## Volume per atom and band gap of crystals with the half-Heusler structure

In the table below, 15 crystals with the half-Heusler structure are listed together with their volume per atom and band gap, which were calculated with PBE using Quantum ESPRESSO.

\begin{tabular}{lrr}
\hline
crystal & volume per atom (Å³) & band gap (eV) \\
\hline
KNaTe & 39.769 & 2.0 \\
ScInSn & 27.678 & 0.0 \\
HfCuSb & 22.256 & 0.0 \\
HfCoSb & 20.632 & 0.0 \\
CuPtSb & 19.390 & 0.0 \\
ZrCoSb & 18.863 & 1.1 \\
NbCoSb & 17.760 & 0.0 \\
TiNiSn & 17.588 & 0.5 \\
TiPtSi & 17.074 & 0.9 \\
TiCoSb & 17.067 & 1.1 \\
ZrNiGe & 17.044 & 0.7 \\
KCuO & 16.742 & 0.0 \\
MnCoAs & 14.179 & 0.0 \\
NiRuSi & 13.980 & 0.0 \\
CdHF & 13.021 & 2.2 \\
\hline
\end{tabular}

Of the crystals listed, KNaTe has the largest volume per atom, at 39.769 Å³, and CdHF the smallest, at 13.021 Å³. In this set of crystals, the band gap shows no clear dependence on the volume per atom. Along TiCoSb 17.067 Å³, ZrCoSb 18.863 Å³, HfCoSb 20.632 Å³, where only one element moves down its group, each step is accompanied by a rise in the volume per atom.

Band gaps calculated with PBE are usually smaller than measured ones.